Table of mean nearest-neighbour distance and band gap for crystals that contain oxygen

What follows is a table of mean nearest-neighbour distance and band gap for 11 crystals that contain oxygen, computed with PBEsol in VASP. Only the mean atomic mass is not a calculated value here. It is taken from the formula of each crystal.

| crystal | mean nearest-neighbour distance (Å) | band gap (eV) | mean atomic mass (u) |
|---|---|---|---|
| Hf3PbO8 (Immm) | 2.081 | 1.3 | 72.56 |
| MnNiBi2O6 (R3) | 2.014 | 0.5 | 62.76 |
| TaVBi2O10 (Amm2) | 1.886 | 0.0 | 57.85 |
| Ca2HfPbO6 (P4/mmm) | 2.210 | 0.8 | 56.18 |
| RbScNb2O6 (I-42m) | 2.113 | 0.0 | 41.22 |
| Ca3Sn2O7 (Cmcm) | 2.105 | 2.5 | 39.14 |
| InCuSiO4 (I2_12_12_1) | 1.769 | 0.0 | 38.64 |
| ZrGeO4 (P4/mmm) | 2.123 | 0.0 | 37.98 |
| NaSnO3 (P4mm) | 2.085 | 0.0 | 37.94 |
| KLaMg2O4 (P4/mmm) | 2.193 | 1.0 | 36.33 |
| GeO2 (P6_422) | 1.736 | 3.2 | 34.88 |

- Ca2HfPbO6 has the largest mean nearest-neighbour distance in the table, at 2.210 Å. The smallest mean nearest-neighbour distance belongs to GeO2, at 1.736 Å.
- In this table the mean nearest-neighbour distance and the band gap show no clear relation to each other.
- Although Ca3Sn2O7 and ZrGeO4 hardly differ in mean nearest-neighbour distance (2.105 Å, 2.123 Å), they differ clearly in band gap (2.5 eV, 0.0 eV).